Calculated outward shift of the neighbours, maximum gap near the Fermi level and maximum shift of a host atom for a set of point defects in crystals that contain cadmium

The outward shift of the neighbours, maximum gap near the Fermi level and maximum shift of a host atom shown below for 8 point defects in crystals that contain cadmium were calculated with LDA, with every run done in CP2K 2026.2.

```
crystal      crystal structure                                                                  defect  mean outward shift of neighbours (Å)  max. gap near the Fermi level (eV)  max. shift of a host atom (Å)
Cd2SeS                   I-42d                                      Se-on-S antisite, cell of 40 atoms                                  0.08                                0.58                           0.08
ZnCd5Te3Se3                 Cm             Se-on-Te antisite (next to 3 Cd and 1 Zn), cell of 36 atoms                                 -0.13                                0.29                           0.16
Zn3Cd3SeS5                P3m1                       Zn-on-Cd antisite (site 3 of 3), cell of 36 atoms                                 -0.17                                0.46                           0.18
Cd4Hg2Se3S3                 Cm                              Cd vacancy (site 4 of 4), cell of 23 atoms                                 -0.23                                0.30                           0.29
CdTe                     I-4m2  Cd vacancy, +0.75% biaxial strain in the (001) plane, cell of 31 atoms                                 -0.30                                0.70                           0.30
Ga2Cd3O6                   R3m                               O vacancy (site 2 of 6), cell of 32 atoms                                 -0.30                                0.51                           0.31
Cd2TeSe                   C222                              Se vacancy (site 2 of 2), cell of 23 atoms                                 -0.29                                0.85                           0.83
ZnCd3S4                     Cm                        S-on-Cd antisite (site 2 of 3), cell of 32 atoms                                  0.18                                0.89                           1.62
```

In this set, a larger maximum shift of a host atom generally comes with a larger maximum gap near the Fermi level, although the relation is not strict. The rule does not hold for every pair. Although the Cd vacancy in Cd4Hg2Se3S3 has the larger maximum shift of a host atom (0.29 Å, compared with 0.08 Å for the Se-on-S antisite in Cd2SeS), its maximum gap near the Fermi level of 0.30 eV is smaller than the 0.58 eV of the Se-on-S antisite in Cd2SeS. At the two ends of the maximum gap near the Fermi level range stand the S-on-Cd antisite in ZnCd3S4, at the top with 0.89 eV, and the Se-on-Te antisite in ZnCd5Te3Se3, at the bottom with 0.29 eV. Mean maximum gap near the Fermi level: 0.50 eV for the 5 crystals that contain selenium, 0.70 eV for all others.